**Table of mean nearest-neighbour distance, maximum zone-centre phonon frequency without LO shift and minimum optical phonon frequency for crystals of the Cu3Au type that contain gallium**

Each row is one of 6 crystals of the Cu3Au type that contain gallium. The columns hold mean nearest-neighbour distance, maximum zone-centre phonon frequency without LO shift and minimum optical phonon frequency. The values come from r2SCAN calculations run in GPAW.

\begin{tabular}{lrrr}
\hline
crystal & mean nearest-neighbour distance (Å) & max. phonon at Γ, no LO shift (cm⁻¹) & min. optical phonon at Γ (cm⁻¹) \\
\hline
YGa3 & 2.998 & 212.3 & 88.2 \\
LuGa3 & 2.943 & 189.0 & 100.6 \\
ScGa3 & 2.884 & 256.7 & 133.6 \\
LiGa3 & 2.838 & 319.1 & 96.5 \\
TiGa3 & 2.796 & 251.0 & 148.2 \\
GaIr3 & 2.722 & 190.9 & 79.2 \\
\hline
\end{tabular}

The mean nearest-neighbour distance ranges from 2.722 Å for GaIr3 to 2.998 Å for YGa3. Sorting by mean nearest-neighbour distance gives no clear order in maximum zone-centre phonon frequency without LO shift.